# Table of maximum zone-centre phonon frequency without LO shift and volume per atom for crystals that contain bismuth

The maximum zone-centre phonon frequency without LO shift and volume per atom of 6 crystals that contain bismuth were calculated with PBE in GPAW 26.7.0 and are tabulated below. The mean atomic mass follows directly from the composition and is not a result of the calculations.

```
crystal,mean atomic mass (u),"max. phonon at Γ, no LO shift (cm⁻¹)",volume per atom (Å³)
In2Bi (P6/mmm),146.2,86,29.6
GaInBi2 (P4_2/nmc),150.6,124,29.1
Mg2Bi (antifluorite),85.9,149,30.2
Ga2BiAs (P-4m2),105.8,208,28.4
Mg2BiCl (R3m),73.3,244,27.8
Li6BiP (P-6m2),35.2,470,18.0
```

The maximum zone-centre phonon frequency without LO shift ranges from 86 cm⁻¹ for In2Bi to 470 cm⁻¹ for Li6BiP. A higher mean atomic mass tends to go with a lower maximum zone-centre phonon frequency without LO shift. Although the mean atomic mass of GaInBi2 is higher than that of In2Bi (150.6 u against 146.2 u), its maximum zone-centre phonon frequency without LO shift is higher (124 cm⁻¹ against 86 cm⁻¹).